For 14 crystals of space group R-3, the table gives the elastic constant C33, elastic constant C13, minimum optical phonon frequency and volume per atom, as calculated with MACE-MPA-0 in MACE.

```
crystal      C33 (GPa)  C13 (GPa)  min. optical phonon at Γ (cm⁻¹)  volume per atom (Å³)
MgSiO3          338.02         75                           265.49                 9.045
Li2MgC2O6        71.07        -17                           112.99                 9.576
Ir3RuO8         424.17        185                           152.00                10.145
Li2PtOsO6       194.29        102                           137.28                10.280
Cu2ReMoO6       200.94        132                            88.72                11.218
MgHfO3          218.52         77                           121.78                11.808
Na2NbOsO6       189.39        101                            50.74                11.964
La2CdSiO6       253.30         88                            93.42                12.650
La2GaInO6       234.73         86                            48.50                13.244
AlGa8Ni6        283.60         71                            79.73                14.137
RbSn2As3O12     121.00         36                            44.43                15.460
InCu3S3          87.01         35                            68.34                18.135
La2CoNiS6       128.92         72                            81.34                18.758
CdSnS3           88.60         37                            42.92                22.683
```

- Minimum optical phonon frequency and volume per atom mostly run opposite: a higher minimum optical phonon frequency usually means a smaller volume per atom.
- La2CoNiS6 and La2GaInO6 go against this. La2CoNiS6 has the higher minimum optical phonon frequency (81.34 cm⁻¹ against 48.50 cm⁻¹), yet its volume per atom is larger: 18.758 Å³ against 13.244 Å³.
- Of all entries, CdSnS3 has the largest volume per atom and MgSiO3 the smallest: 22.683 Å³ and 9.045 Å³.